Films with (11-20) faces: band gap, electron affinity and ionisation energy

For 13 films with (11-20) faces, the table gives the band gap, electron affinity and ionisation energy as calculated in GPAW at the HSE06@PBE level. Structure relaxation was done separately, with r2SCAN, before these runs.

| crystal | crystal structure | film | band gap (eV) | electron affinity (eV) | ionisation energy (eV) |
|---|---|---|---|---|---|
| BaS(11-20) | NiAs type | 10.9 Å | 2.79 | 1.847 | 4.638 |
| La2SO2(11-20) | P-3m1 | 6.0 Å | 3.35 | 1.329 | 4.683 |
| MgPbSe2(11-20) | R-3m | 6.1 Å | 0.81 | 3.951 | 4.760 |
| AlSb(11-20) | wurtzite | 13.0 Å | 1.60 | 3.602 | 5.201 |
| KYS2(11-20) | R-3m | 8.1 Å | 3.66 | 1.719 | 5.382 |
| AlInSbP(11-20) | R3m | 6.4 Å | 0.99 | 4.443 | 5.433 |
| CdPbSeS(11-20) | R3m | 4.0 Å | 2.50 | 3.148 | 5.653 |
| HgPbS2(11-20) | R3m | 6.1 Å | 2.12 | 3.762 | 5.880 |
| Cd2TeSe(11-20) | P3m1 | 8.9 Å | 2.17 | 3.873 | 6.042 |
| Al2AsP(11-20) | R3m | 3.9 Å | 2.94 | 3.395 | 6.333 |
| Zn3SeS2(11-20) | P3m1 | 5.8 Å | 3.38 | 3.289 | 6.666 |
| MgCdSeS(11-20) | P3m1 | 8.3 Å | 3.22 | 3.676 | 6.893 |
| KBrO3(11-20) | R3m | 5.9 Å | 6.06 | 1.637 | 7.699 |

There is a tendency for the electron affinity to be smaller when the band gap is larger. MgCdSeS(11-20) and CdPbSeS(11-20) go against this tendency. MgCdSeS(11-20) has the larger band gap (3.22 eV against 2.50 eV), yet its electron affinity is larger: 3.676 eV against 3.148 eV. The same happens with KYS2(11-20) and La2SO2(11-20): KYS2(11-20) has the larger band gap, 3.66 eV versus 3.35 eV, while its electron affinity, 1.719 eV, is larger than that of La2SO2(11-20), 1.329 eV.